Crystals that contain sulfur compared by elastic constant C33 and mean nearest-neighbour distance

Here 9 crystals that contain sulfur appear with their elastic constant C33 and mean nearest-neighbour distance, each computed with MACE-MPA-0 using MACE 0.3.16.

| crystal | C33 (GPa) | mean nearest-neighbour distance (Å) |
|---|---|---|
| Ag2WSnS6 (R3) | 53.4 | 2.4386 |
| NiPtS2 (P-3m1) | 218.9 | 2.4506 |
| LiInS (P4/mmm) | 104.3 | 2.5705 |
| GaCu2BS4 (I-42m) | 127.2 | 2.0884 |
| HgPbTeS (R3m) | 40.9 | 2.8284 |
| Na3SeS2 (P4/mmm) | 88.3 | 2.9356 |
| Y2SbTe2S (P-3m1) | 46.2 | 2.9727 |
| MgCu2SiS4 (P-3m1) | 218.9 | 2.2138 |
| ZnBeCdS3 (P3m1) | 144.9 | 2.2649 |

The mean nearest-neighbour distance barely separates Ag2WSnS6 (2.4386 Å) from NiPtS2 (2.4506 Å), while the elastic constant C33 does: 53.4 GPa against 218.9 GPa. The mean nearest-neighbour distance and the elastic constant C33 largely move in opposite directions. Compare NiPtS2 with GaCu2BS4: NiPtS2 has the larger mean nearest-neighbour distance (2.4506 Å versus 2.0884 Å) but the higher elastic constant C33 (218.9 GPa versus 127.2 GPa).